Band gap and width of the top valence band of crystals of two elements

Using the unnamed code at the PBE level, we obtain the band gap and width of the top valence band for 17 crystals of two elements. The table below summarizes them.

```
crystal,structure,band gap (eV),top valence band width (eV)
BP,P4_2/mnm,0.47,3.6
SnTe,rock salt,0.05,3.5
PbSe,rock salt,0.43,2.9
PbTe,rock salt,0.83,2.5
GaN,P4_2/mnm,1.73,1.9
HfO2,fluorite,3.75,1.8
AlP,P6_422,0.95,1.8
CdSe,wurtzite,0.54,1.6
GaN,Pm-3n,1.50,1.5
SrTe,rock salt,1.78,1.5
InP,Pm-3n,0.50,1.2
Ge3N4,P6_3/m,1.82,1.2
Li3N,P6/mmm,1.06,1.0
TiO2,anatase,2.13,0.8
CaF2,fluorite,7.14,0.8
YP,zinc blende,1.64,0.8
TeO2,P2_12_12_1,2.90,0.8
```

Crystals with a larger band gap mostly have a smaller width of the top valence band. Compare GaN (P4_2/mnm) with InP. The band gap of GaN (P4_2/mnm) is larger (1.73 eV against 0.50 eV), while its width of the top valence band is larger (1.9 eV against 1.2 eV).